Worked example: density of states near the Fermi level and volume per atom of crystals that contain vanadium

The values in the table are not measured but calculated: density of states near the Fermi level and volume per atom for 9 crystals that contain vanadium, obtained with HISS+SOC in the unnamed code.

```
crystal  structure  DOS within 0.2 eV of the Fermi level (states/eV per atom)  volume per atom (Å³)
VMo7        P4/mmm                                                        0.5                15.033
NbV3        P4/mmm                                                        1.3                14.216
V3W         P4/mmm                                                        0.8                13.731
V3Mo        P4/mmm                                                        0.9                13.531
ZrV2C         Cmcm                                                        0.5                12.620
NbV2C         Cmcm                                                        0.3                11.546
NbVN2         P3m1                                                        0.2                11.459
TiV2C         Cmcm                                                        0.4                11.148
V6CN2        P-31m                                                        0.3                10.118
```

- Looking down the density of states near the Fermi level column, the largest value belongs to NbV3 (1.3 states/eV per atom) and the smallest to NbVN2 (0.2 states/eV per atom).
- As a rule, the volume per atom and the density of states near the Fermi level rise together here, although the rule need not hold for every pair.
- A case that runs against it is VMo7, whose volume per atom of 15.033 Å³ exceeds the 13.531 Å³ of V3Mo, while its density of states near the Fermi level of 0.5 states/eV per atom is lower than the value for V3Mo, 0.9 states/eV per atom.
- Of the crystals in the table, 4 contain carbon. Their mean density of states near the Fermi level is 0.4 states/eV per atom, compared with 0.7 states/eV per atom for all the others.